The table below lists the density of states near the Fermi level, distance to the site's neighbours and substitution energy of 6 point defects in crystals that contain selenium. I calculated all values with r2SCAN+rVV10 in the unnamed code.

```
crystal        crystal structure                      defect  DOS within 0.4 eV of the Fermi level (states/eV per atom)  mean distance to neighbours (Å)  substitution energy (eV)
CdCu2SnTe2Se2               Fmm2  Ag-doped, cell of 32 atoms                                                       0.11                             2.68                       0.2
Ge3Sb2Se6                    R3m  Si-doped, cell of 33 atoms                                                       0.13                             2.78                       0.1
Cd2SeS                    P4/nmm  As-doped, cell of 32 atoms                                                       0.25                             2.78                       2.3
TiSe2                  CdI2 type  Pb-doped, cell of 27 atoms                                                       0.30                             2.78                       4.3
Bi3Se4                      R-3m   I-doped, cell of 28 atoms                                                       0.41                             3.27                       0.9
Pd2Te2SeS                   P3m1   I-doped, cell of 36 atoms                                                       0.43                             2.86                       0.2
```

On the whole, the distance to the site's neighbours is larger where the density of states near the Fermi level is higher, though not in every case. Compare I-doped Pd2Te2SeS with I-doped Bi3Se4. Although I-doped Pd2Te2SeS has the higher density of states near the Fermi level, 0.43 states/eV per atom against 0.41 states/eV per atom, its distance to the site's neighbours of 2.86 Å is smaller than that of I-doped Bi3Se4, 3.27 Å. I find the highest density of states near the Fermi level for I-doped Pd2Te2SeS, 0.43 states/eV per atom, and the lowest for Ag-doped CdCu2SnTe2Se2, 0.11 states/eV per atom. All defects here are neutral. Their energies refer to atoms exchanged with the pure elements.